This table lists the degree of spin polarisation near the Fermi level, c-axis Drude plasma energy and basal-plane product of resistivity and mean free path of 8 crystals that contain nickel. The values were calculated with PBEsol in VASP 6.6.1.

| crystal | structure | degree of spin polarisation (%) | c-axis Drude plasma energy (eV) | basal-plane product of resistivity and mean free path (×10⁻¹⁶ Ω m²) |
|---|---|---|---|---|
| Ni2Ru2SiGe | P4mm | 22 | 3.015 | 9.36 |
| Co2NiRu | P3m1 | 29 | 4.729 | 5.76 |
| CoNiCu2 | R-3m | 51 | 4.930 | 5.65 |
| FeNiPt | P3m1 | 58 | 5.167 | 5.61 |
| Al3CoNiRh | P3m1 | 4 | 5.170 | 9.57 |
| Co2NiRh | P4/mmm | 47 | 5.456 | 4.76 |
| Ni2Pd | I4/mmm | 77 | 6.200 | 4.55 |
| Co2NiPd | P4/mmm | 75 | 6.252 | 5.66 |

The degree of spin polarisation near the Fermi level ranges from 4 % for Al3CoNiRh to 77 % for Ni2Pd. Most crystals with a higher degree of spin polarisation near the Fermi level show a smaller basal-plane product of resistivity and mean free path. This does not have to hold for every pair. Comparing Co2NiPd and Co2NiRh shows an exception. The degree of spin polarisation near the Fermi level is higher for Co2NiPd (75 %) than for Co2NiRh (47 %). The basal-plane product of resistivity and mean free path, however, is larger for Co2NiPd (5.66 ×10⁻¹⁶ Ω m²) than for Co2NiRh (4.76 ×10⁻¹⁶ Ω m²).